## Minimum direct gaps of crystals that contain hafnium

This page collects calculated minimum direct gaps for 14 crystals that contain hafnium. The calculations were carried out in VASP at the r2SCAN+rVV10 level. Prior to these calculations, the structures were relaxed with PBE. Mean atomic masses are taken from the formulas and are not results of the calculations.

| crystal | structure | mean atomic mass (u) | minimum direct gap (eV) |
|---|---|---|---|
| ZrHfSe4 | Pc | 97.60 | 1.2 |
| Zr3HfS8 | P-42m | 59.05 | 1.2 |
| Sr2HfPbO6 | Amm2 | 65.69 | 1.5 |
| Hf2GeN4 | Pm | 69.38 | 1.7 |
| Ba2HfPbO6 | P4/mmm | 75.63 | 1.7 |
| Hf2GeN4 | I-42d | 69.38 | 2.1 |
| HfSnPb2O6 | Fm-3m | 80.76 | 2.9 |
| HfSnPb2O6 | P4/mmm | 80.76 | 2.9 |
| CaHfTiPbO6 | I-4 | 56.96 | 3.0 |
| Ba2HfTiO6 | Pmm2 | 59.70 | 3.1 |
| Ba2ZrHfO6 | P4/mmm | 64.04 | 4.0 |
| CaHfAl2O6 | R32 | 36.85 | 4.3 |
| Li6Hf2O7 | C2/c | 34.04 | 4.7 |
| HfSO5 | Pnma | 41.51 | 4.7 |

Among the listed crystals, 10 contain oxygen. Their mean minimum direct gap is 3.3 eV, against 1.6 eV for the others. A tendency can be seen for the mean atomic mass to be lower in crystals whose minimum direct gap is larger. HfSnPb2O6 (Fm-3m) and Zr3HfS8 go against this. Although the minimum direct gap of HfSnPb2O6 (Fm-3m) (2.9 eV) is larger than that of Zr3HfS8 (1.2 eV), a higher mean atomic mass is obtained for HfSnPb2O6 (Fm-3m): 80.76 u against 59.05 u.